Here we look at 16 sheets that contain calcium. For each one, the band gap and ionisation energy were computed with PBE, using GPAW, and the results are collected in the table.

| crystal | band gap (eV) | ionisation energy (eV) |
|---|---|---|
| CaBiS2F | 0.87 | 5.111 |
| BaCaBi2S4F2 | 0.87 | 5.308 |
| CaSnO2 | 1.85 | 3.822 |
| CaO | 2.50 | 3.818 |
| CaHgCl4 | 2.69 | 7.777 |
| CaZnH4O4 | 2.88 | 4.393 |
| Sr3CaCd4Br16 | 3.21 | 7.381 |
| SrCaCd2Br8 | 3.25 | 7.404 |
| SrCa3Cd4Br16 | 3.30 | 7.430 |
| CaCdBr4 | 3.32 | 7.419 |
| CaH2O2 | 3.72 | 4.938 |
| CaCdCl4 | 4.06 | 8.055 |
| CaZnCl4 | 4.10 | 7.942 |
| Ca2ZnCl6 | 4.25 | 7.875 |
| CaBr2 | 5.02 | 7.610 |
| CaMgCl4 | 5.50 | 8.210 |

Sort the rows by band gap and the ionisation energy mostly climbs along with it, so a larger band gap usually means a higher ionisation energy. CaH2O2 and CaHgCl4 run against this tendency. CaH2O2 has the larger band gap of the two (3.72 eV and 2.69 eV), while its ionisation energy is lower (4.938 eV and 7.777 eV). Judging by band gap alone, you might expect the trend to hold for CaZnH4O4 and BaCaBi2S4F2, since CaZnH4O4 has the larger band gap (2.88 eV against 0.87 eV). It does not hold here either: the ionisation energy of CaZnH4O4, 4.393 eV, is lower than the 5.308 eV found for BaCaBi2S4F2. Scanning the ionisation energy column, you will find the largest value for CaMgCl4, at 8.210 eV, and the smallest for CaO, at 3.818 eV. If we take only the crystals that contain oxygen, there are 4 of them, and their mean ionisation energy is 4.243 eV. The remaining ones come to 7.293 eV.